# Table of maximum gap near the Fermi level, distance to the site's neighbours and change in volume per atom: point defects in crystals that contain lanthanum

Each row below is one of 9 point defects in crystals that contain lanthanum, with its maximum gap near the Fermi level, distance to the site's neighbours and change in volume per atom as calculated by the unnamed code using PBEsol.

| crystal | crystal structure | defect | max. gap near the Fermi level (eV) | mean distance to neighbours (Å) | change in volume (%) |
|---|---|---|---|---|---|
| RbLaS2 | R-3m | Lu-doped, cell of 28 atoms | 2.444 | 2.73 | -2.1 |
| LaYAl2O6 | R32 | Si-doped, cell of 40 atoms | 4.382 | 1.80 | -0.8 |
| LaRhO3 | Pnma | 25% Sr | 0.480 | 2.57 | -0.6 |
| LaLuY2O6 | Pm | Al-doped, cell of 30 atoms | 3.940 | 2.37 | -0.3 |
| LaSbO4 | Pbcn | Ta-doped, cell of 48 atoms | 3.174 | 2.00 | -0.2 |
| LaAsO4 | I4_1/a | Sb-doped, cell of 60 atoms | 3.569 | 1.89 | 0.9 |
| LaYO3 | P-3m1 | 16.7% F | 3.228 | 2.31 | 1.0 |
| LaVO4 | P2_1/c | Ti-doped, cell of 24 atoms | 3.291 | 1.81 | 1.2 |
| La2O3 | P-3m1 | Se-doped, cell of 45 atoms | 3.162 | 2.78 | 4.2 |

At the upper end of the distance to the site's neighbours range is Se-doped La2O3, with 2.78 Å. At the lower end is Si-doped LaYAl2O6, with 1.80 Å. There is a general trend in the table for the maximum gap near the Fermi level to be smaller where the distance to the site's neighbours is larger. One exception is Al-doped LaLuY2O6. Its distance to the site's neighbours is larger than that of Ta-doped LaSbO4 (2.37 Å against 2.00 Å), yet its maximum gap near the Fermi level is larger (3.940 eV against 3.174 eV).